### Table of volume per atom, maximum zone-centre phonon frequency without LO shift and formation energy for crystals that contain bismuth

Listed below are 12 crystals that contain bismuth with their volume per atom, maximum zone-centre phonon frequency without LO shift and formation energy. All values were calculated with PET-MAD-S 1.6 in UPET.

```
crystal,structure,volume per atom (Å³),"max. phonon at Γ, no LO shift (cm⁻¹)",formation energy (eV/atom)
Li2CuBi,Heusler,16.76,332.18,-0.2039
Pd2GeBi,Cm,19.48,193.55,-0.1823
CaTlBi,half-Heusler,34.89,103.76,-0.3151
SnBiF,P-6m2,21.78,115.84,-0.7450
Ga3BiN4,Pm,13.28,697.45,-0.1206
BaSrMg4Bi4,P-3m1,33.49,242.72,-0.7895
Bi2TeS2,I4_1md,34.66,312.51,-0.1590
ZnCu5BiAsP2,Amm2,16.09,333.43,0.1509
Ge2Bi2S5,Cm,26.00,280.29,-0.3121
LiCu4Bi2P,P4/mmm,21.07,404.36,0.0216
Na6BiSb,P-6m2,29.88,198.70,-0.5448
ZnSn5BiAsP2,Amm2,27.40,393.30,0.2155
```

Where the formation energy is higher, the maximum zone-centre phonon frequency without LO shift is mostly higher too. This does not hold for CaTlBi and BaSrMg4Bi4. The formation energy of CaTlBi is higher (-0.3151 eV/atom against -0.7895 eV/atom), but its maximum zone-centre phonon frequency without LO shift is lower, at 103.76 cm⁻¹ against 242.72 cm⁻¹. The formation energy ranges from -0.7895 eV/atom for BaSrMg4Bi4 to 0.2155 eV/atom for ZnSn5BiAsP2.